This table lists the minimum direct gap, mean nearest-neighbour distance and ionisation energy of 16 films that contain strontium. We calculate all values with PBE in CP2K 2026.2.

| crystal | crystal structure | film | minimum direct gap (eV) | mean nearest-neighbour distance (Å) | ionisation energy (eV) |
|---|---|---|---|---|---|
| SrCa2F6(110) | – | 10 Å, F at the surface | 6.572 | 2.40 | 7.9 |
| SrCl2(010) | – | 13 Å, Cl at the surface | 5.066 | 2.87 | 7.7 |
| SrCa2Br2F4(110) | – | 10 Å, Br at the surface | 4.279 | 2.52 | 7.5 |
| Sr2BrCl3(010) | – | 13 Å, Br at the surface | 4.542 | 2.91 | 7.3 |
| BaSrF4(11-20) | R-3m | 4.3 Å | 5.773 | 2.47 | 6.8 |
| Sr2ICl3(010) | – | 13 Å, I at the surface | 3.742 | 2.95 | 6.7 |
| Sr2Ca3Br10(001) | – | 11 Å, Sr at the surface | 3.956 | 2.93 | 6.0 |
| Sr2ZnWO6(010) | P2_1/c | 8.4 Å | 2.434 | 1.99 | 5.9 |
| SrBrF(100) | P4/nmm | 6.3 Å | 3.846 | 2.71 | 5.7 |
| BaSrSn2S4(010) | – | 12 Å, Sr at the surface | 1.797 | 2.72 | 4.2 |
| SrCaAl4Si4(11-20) | – | 8 Å, Ca at the surface | 0.957 | 2.60 | 4.1 |
| SrAgSeF(100) | P4/nmm | 8.4 Å | 0.758 | 2.54 | 3.7 |
| SrAl2Si2(11-20) | – | 8 Å, Sr at the surface | 0.758 | 2.60 | 3.7 |
| SrTe(110) | rock salt | 18.7 Å | 1.518 | 3.29 | 3.6 |
| SrO(001) | rock salt | 13.0 Å | 2.627 | 2.55 | 3.5 |
| SrCa2O3(001) | – | 14 Å, Sr at the surface | 2.180 | 2.39 | 2.7 |

The ionisation energy and the minimum direct gap tend to rise together: a higher ionisation energy usually comes with a larger minimum direct gap. Compare SrCaAl4Si4(11-20) with SrO(001): SrCaAl4Si4(11-20) has a higher ionisation energy (4.1 eV against 3.5 eV), and still its minimum direct gap is smaller (0.957 eV against 2.627 eV).